For 9 crystals that contain magnesium, the band gap and volume per atom were calculated with PBE using VASP 6.6.1, and the results are collected in the table below.

<table>
<tr><th>crystal</th><th>structure</th><th>band gap (eV)</th><th>volume per atom (Å³)</th></tr>
<tr><td>MgHgAsBr</td><td>P3m1</td><td>0.00</td><td>31.9</td></tr>
<tr><td>Ba3Mg2Hf3As10</td><td>Amm2</td><td>0.00</td><td>25.1</td></tr>
<tr><td>BaMgS2</td><td>R-3m</td><td>1.96</td><td>25.0</td></tr>
<tr><td>MgCu2SnSe4</td><td>C2/m</td><td>0.00</td><td>21.1</td></tr>
<tr><td>Mg2ZnCdAgAu</td><td>P-6m2</td><td>0.00</td><td>18.9</td></tr>
<tr><td>MgScZr6Si8</td><td>C2</td><td>0.00</td><td>17.8</td></tr>
<tr><td>LiMgInNi</td><td>F-43m</td><td>0.00</td><td>16.0</td></tr>
<tr><td>BaMgF4</td><td>Pmn2_1</td><td>5.77</td><td>15.5</td></tr>
<tr><td>MgSi2GeN4</td><td>I-4</td><td>0.00</td><td>11.6</td></tr>
</table>

Of the crystals in the table, MgHgAsBr has the largest volume per atom (31.9 Å³) and MgSi2GeN4 the smallest volume per atom (11.6 Å³). Knowing the volume per atom of a crystal in this table tells us little about its band gap. Calculations of this kind do not tell us whether all of these crystals can actually be made, and some of them exist only on paper.